Listed below are 16 crystals that contain cadmium with their band gap, mean nearest-neighbour distance and formation energy. The values were calculated in SIESTA at the vdW-DF-C09 level.

```
crystal    structure  band gap (eV)  mean nearest-neighbour distance (Å)  formation energy (eV/atom)
CdSb2         Pna2_1          0.657                                 2.79                        0.16
Nb6InCd         Pm-3          0.000                                 2.70                        0.11
Cd7Ag          Fm-3m          0.000                                 3.04                        0.00
Y2Mg3Cd5        Amm2          0.000                                 2.82                       -0.08
CdAg       CsCl type          0.000                                 2.86                       -0.09
La2Mg3Cd5       Amm2          0.000                                 2.89                       -0.16
CdSnTeSe       P-6m2          0.000                                 2.78                       -0.18
Zn2CdTe3       I-4m2          0.932                                 2.70                       -0.26
Cd4HgS5           Cm          0.823                                 2.52                       -0.73
CdCoO2          Pmmm          0.000                                 2.24                       -0.85
Cd3Sn5O8        Fmm2          0.000                                 2.21                       -1.19
CdSn3O4         C2/m          0.665                                 2.22                       -1.26
Zn2CdO3           Cm          0.286                                 2.00                       -1.46
Zn5CdO6         P3m1          0.241                                 1.98                       -1.54
Mg2CdCl6       P-31m          4.268                                 2.54                       -1.92
HfCdMoO6        P312          2.034                                 1.99                       -2.55
```

Crystals with a larger mean nearest-neighbour distance mostly had a higher formation energy as well. La2Mg3Cd5 and Nb6InCd went against this. With a mean nearest-neighbour distance of 2.89 Å, La2Mg3Cd5 exceeded Nb6InCd, at 2.70 Å, yet the formation energy of La2Mg3Cd5 was -0.16 eV/atom and thus lower than the 0.11 eV/atom of Nb6InCd. A further exception was found for Mg2CdCl6 and Cd3Sn5O8: Mg2CdCl6 had the larger mean nearest-neighbour distance (2.54 Å against 2.21 Å), yet its formation energy was lower than that of Cd3Sn5O8 (-1.92 eV/atom against -1.19 eV/atom). Zn2CdO3 and HfCdMoO6 had nearly the same mean nearest-neighbour distance, 2.00 Å and 1.99 Å, but clearly different formation energies, -1.46 eV/atom and -2.55 eV/atom.